The table below lists the density of states near the Fermi level and volume per atom of 14 crystals that contain hafnium, calculated with r2SCAN in the unnamed code.

```
crystal	structure	DOS within 0.2 eV of the Fermi level (states/eV per atom)	volume per atom (Å³)
HfPdTe4	P-3m1	0.26	29.79
Hf5Se4	I4/m	0.43	21.19
Hf3Ge2	P4/mbm	0.60	18.74
Hf2CuPt	P4/mmm	0.71	17.42
HfAl3	I4/mmm	0.30	17.02
HfWSi	Ima2	0.48	16.22
HfW2Si6	C2/m	0.20	14.30
HfCu2GeO4	P-3m1	0.26	13.56
Hf4CN2	I-4m2	0.54	13.56
ZrHfC2	I4_1/amd	0.12	12.78
Hf2Ta3C5	Immm	0.28	11.60
ZrHfNbN3	Imm2	0.30	11.48
ZrHfMo2N4	P2/m	0.30	11.00
HfMo3N4	I4/mmm	0.64	10.48
```

The volume per atom and the density of states near the Fermi level do not appear to be related in any clear way for these crystals. For the 4 crystals that contain nitrogen, the mean volume per atom comes to 11.63 Å³. For all other crystals it is 17.26 Å³.